**Maximum zone-centre phonon frequency without LO shift, minimum direct gap and Young's modulus of crystals of three elements**

The table lists maximum zone-centre phonon frequency without LO shift, minimum direct gap and Young's modulus for 10 crystals of three elements, calculated with PBEsol in the unnamed code.

```
crystal           max. phonon at Γ, no LO shift (cm⁻¹)  minimum direct gap (eV)  Young's modulus (GPa)
Al4GaSb5 (R3m)                                  325.40                     0.63                   74.6
NaAuO (Cmme)                                    632.93                     1.68                   18.9
TeSeO6 (R-3)                                    735.15                     1.17                  256.6
Zn4BeSe5 (I-4)                                  470.28                     1.72                   84.5
Ca3GeSe4 (Pmmm)                                 229.74                     1.39                   85.0
Lu2Zr2O7 (Fd-3m)                                774.49                     2.26                  235.6
Al5As2P3 (I-4m2)                                451.29                     1.43                  109.9
TiSnO4 (Cmmm)                                   761.06                     1.72                  259.0
ZrSi7C8 (Pm)                                    878.62                     1.73                  297.1
NbAlO4 (Pnc2)                                   864.91                     3.35                  212.6
```

A higher maximum zone-centre phonon frequency without LO shift generally goes with a larger minimum direct gap, though not in every case. The tendency does not hold for TeSeO6 and Zn4BeSe5. Despite a higher maximum zone-centre phonon frequency without LO shift (735.15 cm⁻¹ against 470.28 cm⁻¹), TeSeO6 has a smaller minimum direct gap, 1.17 eV against 1.72 eV. ZrSi7C8 has the highest maximum zone-centre phonon frequency without LO shift, 878.62 cm⁻¹. Ca3GeSe4 has the lowest, 229.74 cm⁻¹. Compare ZrSi7C8 and NbAlO4: maximum zone-centre phonon frequency without LO shift nearly equal at 878.62 cm⁻¹ and 864.91 cm⁻¹, minimum direct gap well apart at 1.73 eV and 3.35 eV. Averaged over the 5 crystals that contain oxygen, maximum zone-centre phonon frequency without LO shift is 753.71 cm⁻¹. Over the remaining crystals it is 471.07 cm⁻¹.